**Calculated band gaps for crystals that contain bismuth**

Entries: 10 crystals that contain bismuth. Columns: band gaps, as calculated with HSE06@PBE in GPAW 26.7.0. The crystal structures had been relaxed with r2SCAN before these calculations. The mean atomic mass is not a calculated result. It follows from the formula.

```
crystal    structure  band gap (eV)  mean atomic mass (u)
LaBiTe2F2       P3m1            1.2                   107
TaBi2SbO8       Pmmm            2.0                    71
BiOF            Pbcm            4.5                    81
KBiO2           R-3m            1.8                    70
K2AgBiCl6      Fm-3m            2.8                    61
Sr2TaBiO6       Amm2            4.5                    66
LaAl2BiO6     P4/nbm            4.3                    50
NbBiO4           P-1            4.2                    61
InBiO3          Pnma            3.6                    74
NaLiBi2O6        R32            1.5                    54
```

Knowing the band gap of a crystal here says little about its mean atomic mass.